For 11 crystals of space group I4/mmm that contain oxygen we calculated the band gap and mean nearest-neighbour distance with PBE in VASP, and the results are gathered in the table below.

| crystal | band gap (eV) | mean nearest-neighbour distance (Å) |
|---|---|---|
| Zr2GeO6 | 0.000 | 2.1736 |
| SrCaCu2O4 | 0.000 | 2.1165 |
| Sr2FeO4 | 0.000 | 2.1022 |
| Ba2RuO4 | 0.000 | 2.2395 |
| Ba2MnMoO6 | 0.000 | 2.1593 |
| Mg2ZnCdO4 | 0.534 | 2.1683 |
| Sr4P2O | 1.216 | 2.7085 |
| RbAgO | 1.418 | 2.3415 |
| Ba2GeO4 | 2.143 | 2.1839 |
| Ca4ZnO5 | 2.439 | 2.2738 |
| Ba2ZrO4 | 3.106 | 2.2788 |

Crystals with a larger band gap mostly have a larger mean nearest-neighbour distance as well, although the trend is not strict. One exception to this is Mg2ZnCdO4, which has a larger band gap than Ba2RuO4 (0.534 eV against 0.000 eV), yet its mean nearest-neighbour distance of 2.1683 Å is smaller than the 2.2395 Å of Ba2RuO4. Ca4ZnO5 and Sr4P2O also go against the tendency. The band gap of Ca4ZnO5 is larger at 2.439 eV, compared with 1.216 eV for Sr4P2O, but its mean nearest-neighbour distance is smaller, 2.2738 Å against 2.7085 Å.

It should be kept in mind that some of these crystals exist only on paper, and calculations like these cannot show whether they can be made.